Crystals of space group R3m: Young's modulus and elastic constant C12

Below you'll find 19 crystals of space group R3m with their Young's modulus and elastic constant C12. These are calculated values. The method was SevenNet-l3i5+D3(BJ), run in SevenNet.

```
crystal      Young's modulus (GPa)  C12 (GPa)
Al2In3As3P2                     77      42.10
Cd3Hg4Se3S4                     34      45.04
Zn4CdS5                         66      53.88
Si4SnC5                        289     168.64
BiSbTe3                         42      24.04
InBiPCl                         26      26.48
AlGaSbAs                        67      47.52
BiSbS3                          53      33.35
BiSb3S6                         55      36.54
ZnInTlO4                        96     124.69
MgHgTeSe                        32      34.79
RbLiBrCl                        19      20.50
BiSbSe3                         46      30.27
Zn3AlGaO6                      135     145.62
ZrHfPb2O6                      148      95.17
TiSi4C5                        151     115.13
AlInO3                         215     154.81
Zn4CdTe5                        45      36.11
AlInCdO4                        97     118.09
```

For elastic constant C12, Si4SnC5 is at the top with 168.64 GPa. RbLiBrCl is at the bottom with 20.50 GPa. Crystals with a higher elastic constant C12 mostly have a higher Young's modulus as well. It is a tendency, not a strict rule. Compare Cd3Hg4Se3S4 with BiSbS3. Cd3Hg4Se3S4 has the higher elastic constant C12 of the two, 45.04 GPa against 33.35 GPa. Its Young's modulus is still lower, 34 GPa against 53 GPa. In the series BiSbS3 33.35 GPa, BiSbSe3 30.27 GPa, BiSbTe3 24.04 GPa, one element moves down its group. Each step lowers the elastic constant C12. Calculations like these do not show whether all of these crystals can be made. Some of them exist only on paper.